## Crystals with the fcc structure: density and lattice parameter a

Below are 17 crystals with the fcc structure with their density and lattice parameter a. We computed them with revPBE, using VASP 6.6.1.

```
crystal  density (g/cm³)  a (Å)
Re                  20.5   3.92
Au                  17.9   4.18
Ru                  12.0   3.83
Pd                  11.3   3.97
Tc                  11.0   3.88
Lu                   9.6   4.95
Ni                   8.8   3.54
Nb                   8.1   4.23
Sb                   7.3   4.81
As                   6.3   4.28
Se                   6.3   4.37
P                    3.5   3.88
Si                   3.2   3.87
B                    3.0   2.88
C                    2.7   3.10
Cs                   1.7   8.01
Rb                   1.4   7.36
```

- The lattice parameter a is largest for Cs, with 8.01 Å, and smallest for B, with 2.88 Å.
- Sorted by lattice parameter a, the crystals show no clear pattern in density.
- With 4.18 Å and 4.23 Å, Au and Nb are nearly equal in lattice parameter a. Their density is not: 17.9 g/cm³ versus 8.1 g/cm³.

The densities here are likely slightly too low. revPBE usually gives volumes slightly larger than measured.